Calculated density and volume per atom for crystals of the ReO3 type

Below are the density and volume per atom of 13 crystals of the ReO3 type. Each value was computed with PBE in the unnamed code.

\begin{tabular}{lrr}
\hline
crystal & density (g/cm³) & volume per atom (Å³) \\
\hline
CsGe3 & 2.58 & 56.5 \\
WTe3 & 6.08 & 38.7 \\
SnCl3 & 2.64 & 35.4 \\
HfGe3 & 4.68 & 35.1 \\
OsBr3 & 5.14 & 34.7 \\
In3Cu & 5.10 & 33.2 \\
WSe3 & 5.79 & 30.2 \\
NiBr3 & 4.16 & 29.8 \\
RuAs3 & 4.81 & 28.1 \\
WS3 & 4.52 & 25.7 \\
W3Ge & 10.36 & 25.0 \\
TiC3 & 2.10 & 16.6 \\
CuF3 & 3.68 & 13.6 \\
\hline
\end{tabular}

The volume per atom ranges from 13.6 Å³ for CuF3 to 56.5 Å³ for CsGe3. Knowing the density of a crystal in this table does not allow a useful estimate of its volume per atom. Density is the mean atomic mass divided by the volume per atom. With the mass in u and the volume in Å³, multiplying the quotient by 1.6605 gives the density in g/cm³. The volume per atom increases at each step of the series WS3 25.7 Å³, WSe3 30.2 Å³, WTe3 38.7 Å³, in which only one element changes, moving down a group of the periodic table.

Since PBE usually overestimates volumes slightly, the densities obtained with it are slightly too low.